# Calculated minimum direct gap and effective electron mass for crystals that contain zirconium

Below are 8 crystals that contain zirconium, each with its minimum direct gap and effective electron mass as calculated with optB88-vdW in SIESTA. All structures were first relaxed with PBE. The calculations here then started from them.

| crystal | structure | minimum direct gap (eV) | electron mass (mₑ) |
|---|---|---|---|
| ZrSi2O6 | C222 | 5.2 | 0.63 |
| SrZr2PbO6 | I4mm | 3.4 | 0.45 |
| ZrSiN2O | Cc | 3.2 | 2.27 |
| PbZrO3 | cubic perovskite | 2.5 | 0.28 |
| Zr2HfSiO8 | Cmmm | 2.4 | 0.80 |
| NaYZr2O6 | Fm-3m | 2.4 | 0.52 |
| Ba2ZrTiO6 | P4/mmm | 2.3 | 0.63 |
| Zr2SiGeO8 | Cmmm | 1.1 | 0.42 |

The effective electron mass ranges from 0.28 mₑ for PbZrO3 up to 2.27 mₑ for ZrSiN2O. No clear link between the minimum direct gap and the effective electron mass shows up in these rows.